The table below lists the density, volume per atom, density of states near the Fermi level and Fermi velocity of 8 crystals that contain niobium, all calculated with vdW-DF-cx in VASP.

```
crystal  structure  density (g/cm³)  volume per atom (Å³)  DOS within 0.2 eV of the Fermi level (states/eV per atom)  mean Fermi velocity (×10⁵ m/s)
NbO2           R3m            5.460                 12.66                                                        0.8                             2.2
NbTe2          R3m            7.438                 25.91                                                        0.9                             2.5
NbSe2          R3m            6.473                 21.45                                                        0.9                             2.5
NbRu     CsCl type           10.292                 15.65                                                        1.6                             3.2
NbPt2         Immm           17.099                 15.64                                                        0.5                             6.2
TiNbN2      P4/mmm            6.884                 10.18                                                        0.5                             7.7
NbC      rock salt            7.733                 11.26                                                        0.4                             7.9
NbMo     CsCl type            9.516                 16.48                                                        0.6                             8.5
```

Crystals with a larger volume per atom tend to have a higher density of states near the Fermi level as well, though this is a tendency and not a strict rule. An exception to watch for is NbTe2. Its volume per atom of 25.91 Å³ is above the 15.65 Å³ of NbRu, and still its density of states near the Fermi level (0.9 states/eV per atom) is lower than that of NbRu (1.6 states/eV per atom).